Point defects in crystals that contain silicon, density of states near the Fermi level, distance to the site's neighbours and change in volume per atom

The following 12 point defects in crystals that contain silicon are listed with their density of states near the Fermi level, distance to the site's neighbours and change in volume per atom, as calculated in GPAW with PBE.

| crystal | crystal structure | defect | DOS within 0.4 eV of the Fermi level (states/eV per atom) | mean distance to neighbours (Å) | change in volume (%) |
|---|---|---|---|---|---|
| TaSiC2 | P3m1 | 11.1% V | 0.303 | 1.9651 | -1.3 |
| SiGeC | C2/m | 12.5% Ga | 0.096 | 2.0510 | 0.4 |
| Ti3SiB2 | P6_3/mmc | 25% N | 0.479 | 2.1502 | -3.4 |
| Si2GeC | R3m | 7.14% Al, +0.5% biaxial strain in the (0001) plane | 0.179 | 2.1889 | 0.5 |
| NiSi2 | fluorite | Sn-doped, cell of 24 atoms | 0.303 | 2.4848 | 3.5 |
| SrHg2Si2 | Imm2 | 25% Al, −1.2% biaxial strain in the (001) plane | 0.309 | 2.6336 | 1.4 |
| Ta5Si3 | I4/mcm | 16.7% Ge | 0.378 | 2.6344 | 0.8 |
| HfTi3Si4 | Pm | 25% Ge | 0.404 | 2.6633 | 2.0 |
| TiSi2 | Fddd | 25% Hf | 0.352 | 2.7603 | 3.9 |
| Ti2SiGe | Pmmm | 12.5% Al | 0.669 | 2.8098 | 0.3 |
| Ti3TaSi3Ge | Pmm2 | 16.7% Zr, −1.2% biaxial strain in the (001) plane | 0.560 | 2.8412 | 1.3 |
| ScNiSi | Pnma | 25% Hf | 0.549 | 2.9826 | -0.3 |

The table shows a tendency toward a larger distance to the site's neighbours in crystals with a higher density of states near the Fermi level. Compare Ti3SiB2 with 25% N and SrHg2Si2 with 25% Al: density of states near the Fermi level 0.479 states/eV per atom against 0.309 states/eV per atom, distance to the site's neighbours 2.1502 Å against 2.6336 Å. Here the higher density of states near the Fermi level comes with a distance to the site's neighbours that is smaller. Ti2SiGe with 12.5% Al and ScNiSi with 25% Hf form another exception: Ti2SiGe with 12.5% Al has the higher density of states near the Fermi level (0.669 states/eV per atom against 0.549 states/eV per atom), yet its distance to the site's neighbours is smaller (2.8098 Å against 2.9826 Å). The density of states near the Fermi level of Ti2SiGe with 12.5% Al, 0.669 states/eV per atom, is the highest in the table. That of SiGeC with 12.5% Ga, 0.096 states/eV per atom, is the lowest.